### The change in volume per atom and distance to the site's neighbours of point defects in crystals that contain zinc

For 9 point defects in crystals that contain zinc, we calculated the change in volume per atom and distance to the site's neighbours with PBE, using VASP 6.6.1, and gathered the results in the table.

```json
[
  {"crystal": "ZnGeSb2", "crystal structure": "P-4m2", "defect": "In-doped, cell of 32 atoms", "change in volume (%)": 1.3, "mean distance to neighbours (Å)": 3.09},
  {"crystal": "Zn2Al3Ni5", "crystal structure": "P4/mmm", "defect": "20% Fe", "change in volume (%)": 1.2, "mean distance to neighbours (Å)": 2.59},
  {"crystal": "ZnS", "crystal structure": "P6_3mc", "defect": "Cd-doped, cell of 32 atoms", "change in volume (%)": 1.7, "mean distance to neighbours (Å)": 2.51},
  {"crystal": "Zn2CdS3", "crystal structure": "P3m1", "defect": "8.33% As", "change in volume (%)": 1.1, "mean distance to neighbours (Å)": 2.50},
  {"crystal": "ZnSiAs2", "crystal structure": "R3m", "defect": "25% Ga", "change in volume (%)": 1.1, "mean distance to neighbours (Å)": 2.49},
  {"crystal": "MgZnO2", "crystal structure": "P-4m2", "defect": "Au-doped, +2% biaxial strain in the (001) plane, cell of 32 atoms", "change in volume (%)": 1.7, "mean distance to neighbours (Å)": 2.28},
  {"crystal": "MgZn2O3", "crystal structure": "P3m1", "defect": "25% Cu", "change in volume (%)": -0.7, "mean distance to neighbours (Å)": 2.00},
  {"crystal": "MgZn3O4", "crystal structure": "Pm-3m", "defect": "Al-doped, cell of 32 atoms", "change in volume (%)": 0.5, "mean distance to neighbours (Å)": 1.98},
  {"crystal": "Mg6ZnSnO8", "crystal structure": "C2/m", "defect": "8.33% Al", "change in volume (%)": 0.9, "mean distance to neighbours (Å)": 1.95}
]
```

- A larger distance to the site's neighbours mostly comes with a larger change in volume per atom.
- Not every crystal fits. Zn2Al3Ni5 with 20% Fe has a distance to the site's neighbours of 2.59 Å and Au-doped MgZnO2 one of 2.28 Å, so the distance to the site's neighbours of Zn2Al3Ni5 with 20% Fe is larger. Yet the change in volume per atom of Zn2Al3Ni5 with 20% Fe is smaller: 1.2 % against 1.7 %.
- A further case involves MgZn2O3 with 25% Cu and Mg6ZnSnO8 with 8.33% Al: although MgZn2O3 with 25% Cu has the larger distance to the site's neighbours, 2.00 Å to the 1.95 Å of Mg6ZnSnO8 with 8.33% Al, the change in volume per atom of MgZn2O3 with 25% Cu is smaller, −0.7 % against 0.9 %.
- The distance to the site's neighbours barely differs between MgZn2O3 with 25% Cu (2.00 Å) and Al-doped MgZn3O4 (1.98 Å), but the change in volume per atom clearly does, at −0.7 % and 0.5 %.
- Split the table in two. The 4 crystals that contain oxygen average 0.6 % in change in volume per atom, the others 1.3 %.